# Crystals that contain platinum: degree of spin polarisation near the Fermi level and Fermi velocity

This table holds calculated degree of spin polarisation near the Fermi level and Fermi velocity for 8 crystals that contain platinum. The method is BLYP, and the program is SIESTA. Before these calculations, each structure was relaxed with PBEsol.

```
crystal             degree of spin polarisation (%)  mean Fermi velocity (×10⁵ m/s)
NiPt (R-3m)                                   65.90                            3.42
FeCoPt2 (Pmmm)                                62.39                            3.10
Fe2PdPt (Pmmm)                                50.59                            4.48
Fe2CoPt (Pmmm)                                61.05                            3.06
Fe2NiPt (Pmmm)                                46.30                            4.31
CoNiPt2 (Pmmm)                                51.98                            3.22
Fe3Pt (Cu3Au type)                            51.01                            3.27
VPt3 (Cu3Au type)                             70.70                            2.70
```

Crystals with a higher degree of spin polarisation near the Fermi level mostly have a lower Fermi velocity. Compare NiPt with Fe2CoPt. With 65.90 %, NiPt has the higher degree of spin polarisation near the Fermi level (against 61.05 %), yet its Fermi velocity of 3.42 ×10⁵ m/s is higher than the 3.06 ×10⁵ m/s of Fe2CoPt.